The following table collects minimum direct gap and volume per atom for 10 crystals of space group P3m1. These are calculated values, obtained with PBEsol using CP2K. The mean atomic mass follows from the formula alone, so it is not among the calculated results.

| crystal | minimum direct gap (eV) | volume per atom (Å³) | mean atomic mass (u) |
|---|---|---|---|
| AlIn5As3P3 | 0.2 | 26.4 | 76.56 |
| AlInAs2 | 0.2 | 26.1 | 72.91 |
| ZnCdSeS | 0.4 | 23.8 | 72.21 |
| SiGe2 | 0.6 | 22.5 | 57.78 |
| YInN2 | 0.7 | 16.8 | 57.94 |
| AlAgSe2 | 0.9 | 21.2 | 73.20 |
| Zn4Se3S | 1.2 | 21.9 | 66.31 |
| SrAlSiH | 1.4 | 18.6 | 35.92 |
| LuScO3 | 3.9 | 11.7 | 53.58 |
| LuYO3 | 4.2 | 12.9 | 62.37 |

Among the crystals, 3 contain indium. Their mean minimum direct gap is 0.4 eV, against 1.8 eV for the other crystals. If we compare the minimum direct gap with the volume per atom, we see a general tendency for a larger minimum direct gap to come with a smaller volume per atom. We should not read too much into this tendency. For Zn4Se3S the minimum direct gap is 1.2 eV and for YInN2 it is 0.7 eV, so Zn4Se3S has the larger minimum direct gap. Its volume per atom, however, is larger, at 21.9 Å³ against 16.8 Å³.